**Computed volume per atom and density of states near the Fermi level for crystals that contain titanium**

Here are 11 crystals that contain titanium, each with its volume per atom and density of states near the Fermi level as calculated using r2SCAN in VASP.

| crystal | structure | volume per atom (Å³) | DOS within 0.2 eV of the Fermi level (states/eV per atom) |
|---|---|---|---|
| Ti5CN4 | R-3m | 9.653 | 0.387 |
| TiTaN2 | P-3m1 | 10.344 | 0.556 |
| NaTiO2 | R3m | 10.590 | 0.482 |
| Hf2Ti2CN3 | R3m | 10.777 | 0.350 |
| Ti2Pb2O5 | P4/mmm | 13.906 | 0.291 |
| Ti2SnC | P6_3/mmc | 14.919 | 0.437 |
| Zr2HfTiN2 | Pm | 14.969 | 0.430 |
| TiPt | P2_1/m | 15.499 | 0.815 |
| Ti3Ir | Pm-3n | 15.623 | 1.254 |
| Ti2Ga | P6_3/mmc | 15.962 | 1.081 |
| TiGa | P4/nmm | 16.287 | 0.890 |

For volume per atom, TiGa sits at the upper end of the table with 16.287 Å³ and Ti5CN4 at the lower end with 9.653 Å³. On the whole, crystals with a higher density of states near the Fermi level also have a larger volume per atom, though the rule is not strict. One pair that breaks the pattern is TiTaN2 and Ti2Pb2O5. Although TiTaN2 has a higher density of states near the Fermi level (0.556 states/eV per atom, compared with 0.291 states/eV per atom for Ti2Pb2O5), its volume per atom is smaller (10.344 Å³, compared with 13.906 Å³). Those 4 crystals that contain nitrogen come out at 11.436 Å³ for the mean volume per atom, and the remaining crystals at 14.684 Å³.